Table of maximum instantaneous d-shell moment and maximum lasting d-shell moment for crystals of two elements

I ran PBEsol+DMFT calculations in w2dynamics for 7 crystals of two elements. The table gives their maximum instantaneous d-shell moment and maximum lasting d-shell moment. The structures were not relaxed with the method used here. That step was done with rev-vdW-DF2. DMFT describes the paramagnet at 600 K. Unlike the other columns, the mean atomic mass is fixed by the formula.

<table>
<tr><th>crystal</th><th>structure</th><th>mean atomic mass (u)</th><th>max. instantaneous moment of a d shell (μB)</th><th>max. lasting moment of a d shell (μB)</th></tr>
<tr><td>NbS2</td><td>R3m</td><td>52</td><td>1.695</td><td>0.25</td></tr>
<tr><td>NbSe2</td><td>R3m</td><td>84</td><td>1.716</td><td>0.28</td></tr>
<tr><td>VS2</td><td>R3m</td><td>38</td><td>1.822</td><td>0.44</td></tr>
<tr><td>VSe2</td><td>CdI2 type</td><td>70</td><td>1.916</td><td>0.54</td></tr>
<tr><td>VSe2</td><td>R3m</td><td>70</td><td>1.920</td><td>0.58</td></tr>
<tr><td>VTe2</td><td>P6_3mc</td><td>102</td><td>2.108</td><td>0.92</td></tr>
<tr><td>CrCl3</td><td>R-3</td><td>40</td><td>3.211</td><td>3.05</td></tr>
</table>

The order by maximum instantaneous d-shell moment and the order by maximum lasting d-shell moment are identical, without exception. For maximum lasting d-shell moment, CrCl3 is at the top with 3.05 μB. NbS2 is at the bottom with 0.25 μB.